Calculations with PBE, run in VASP 6.6.1, supply the work function and net spin moment per atom of the 6 films with (111) faces in the table. Before these calculations, the crystal structures had been relaxed with PBEsol.

| crystal | crystal structure | film | work function (eV) | net moment per atom (μB) |
|---|---|---|---|---|
| Fe3Ge(111) | – | 8 Å, Fe at the surface | 4.656 | 1.665 |
| MnNi3(111) | Cu3Au type | 8.1 Å | 4.815 | 1.298 |
| AlFe3(111) | Cu3Au type | 6.2 Å | 4.856 | 1.622 |
| CuRu3(111) | Cu3Au type | 6.5 Å | 4.996 | 0.288 |
| FeNi3(111) | Cu3Au type | 6.0 Å | 5.042 | 1.244 |
| NbMnPt6(111) | – | 9 Å, Nb at the surface | 5.367 | 0.564 |

The net spin moment per atom ranges from 0.288 μB for CuRu3(111) to 1.665 μB for Fe3Ge(111). On the whole, the work function falls as the net spin moment per atom rises: where the net spin moment per atom is larger, the work function is mostly smaller. One exception involves AlFe3(111) and MnNi3(111). Although AlFe3(111) has the larger net spin moment per atom, with 1.622 μB against 1.298 μB, its work function of 4.856 eV is larger than that of MnNi3(111), 4.815 eV. Of the crystals in the table, 3 contain iron. Their mean net spin moment per atom is 1.510 μB, against 0.717 μB for the remainder.